This table contains calculated values of substitution energy, density of states near the Fermi level and distance to the site's neighbours for 7 point defects in crystals that contain arsenic. All calculations were done in VASP using PBE.

| crystal | crystal structure | defect | substitution energy (eV) | DOS within 0.4 eV of the Fermi level (states/eV per atom) | mean distance to neighbours (Å) |
|---|---|---|---|---|---|
| AlGaAsN | R3m | S-doped, cell of 28 atoms | −1.580 | 0.10 | 2.3753 |
| GaAl3As4 | P2/m | Si-doped, cell of 32 atoms | 0.825 | 0.32 | 2.6113 |
| NiAsSe | P2_13 | P-doped, cell of 24 atoms | 0.171 | 0.49 | 2.3623 |
| ZrHfAs2 | P-6m2 | Sb-doped, cell of 32 atoms | 0.876 | 0.33 | 2.9205 |
| ZnGeAsP | R3m | Ga-doped, cell of 28 atoms | −0.328 | 0.24 | 2.4357 |
| Cu4SbAs | P4mm | P-doped, cell of 24 atoms | 0.132 | 0.32 | 2.5976 |
| CuAsS | Pnma | Al-doped, cell of 24 atoms | −0.429 | 0.16 | 2.4480 |

A higher density of states near the Fermi level usually goes together with a higher substitution energy in this table. One exception is P-doped NiAsSe. Its density of states near the Fermi level is higher than that of Si-doped GaAl3As4 (0.49 states/eV per atom against 0.32 states/eV per atom), but its substitution energy, 0.171 eV, is lower than that of Si-doped GaAl3As4, 0.825 eV. The highest density of states near the Fermi level in the table is that of P-doped NiAsSe, 0.49 states/eV per atom, and the lowest is that of S-doped AlGaAsN, 0.10 states/eV per atom.